# Crystals of three elements: calculated densities of states near the Fermi level

Calculations with PBEsol in CP2K were carried out for 12 crystals of three elements, and the resulting densities of states near the Fermi level are collected below. Structures relaxed previously with r2SCAN were used for these calculations. The mean atomic mass follows directly from the formula of each crystal and is not a calculated result.

| crystal | structure | DOS within 0.2 eV of the Fermi level (states/eV per atom) | mean atomic mass (u) |
|---|---|---|---|
| TiVO4 | I-4m2 | 0.51 | 27 |
| Ta2NbAl6 | C222 | 0.73 | 69 |
| Al2NiRh | P4/mmm | 0.42 | 54 |
| TaWN2 | P4/mmm | 0.52 | 98 |
| Ta2WN3 | P-6m2 | 0.37 | 98 |
| Al3Co4Si | R3 | 0.85 | 43 |
| TaNbSe8 | P422 | 0.26 | 91 |
| Ta2AlGe | Immm | 0.48 | 115 |
| Ca3Al2Si2 | Immm | 0.29 | 33 |
| TiNbGe4 | F222 | 0.36 | 72 |
| YMgAg | P-62m | 0.95 | 74 |
| ZrTiGe | P-62m | 0.65 | 71 |

No clear relation between the mean atomic mass and the density of states near the Fermi level is found in this table. The highest density of states near the Fermi level in the table is found for YMgAg (0.95 states/eV per atom), the lowest for TaNbSe8 (0.26 states/eV per atom). For TiNbGe4 (72 u) and ZrTiGe (71 u), the mean atomic mass is nearly the same, whereas the density of states near the Fermi level is 0.36 states/eV per atom for the former and 0.65 states/eV per atom for the latter.